### Calculated volume per atom and density of crystals that contain lanthanum

Calculated volume per atom and density (method PBEsol, code VASP 6.6.1) are tabulated for 12 crystals that contain lanthanum. Mean atomic masses are taken from the chemical formula, not calculated. Synthesisability is outside the scope of these calculations, and some entries are hypothetical.

```
crystal     structure  volume per atom (Å³)  density (g/cm³)  mean atomic mass (u)
Ba3La2S6       I4/mmm                32.378             4.11                 80.20
LiLaSi3          I4mm                18.135             4.21                 46.02
Li2LaBiS4        C2/m                21.490             4.73                 61.25
LaBO3            Pnma                12.104             5.42                 39.54
LaAlGe          P-6m2                22.846             5.78                 79.51
La2YScO6       P4/mmm                14.329             5.88                 50.77
La6In2CN        Fm-3m                26.866             6.73                108.91
SrLa2Cu2O6     I4/mmm                13.104             6.78                 53.50
LaLuPCl           R3m                22.876             6.90                 95.08
LaMg2Co9         R-3m                13.228             7.51                 59.83
LaTaTe2O2        R-3m                19.638             8.56                101.18
LaAlHg2       Heusler                23.585             9.98                141.77
```

Of all entries, the volume per atom is largest for Ba3La2S6, at 32.378 Å³, and smallest for LaBO3, at 12.104 Å³. Where the volume per atom is larger, the mean atomic mass is usually higher too. Compare Ba3La2S6 and LaTaTe2O2: volume per atom 32.378 Å³ and 19.638 Å³, mean atomic mass 80.20 u and 101.18 u. Despite the larger volume per atom, Ba3La2S6 has the lower mean atomic mass. The mean volume per atom is 14.794 Å³ for the 4 crystals that contain oxygen and 22.675 Å³ for all others.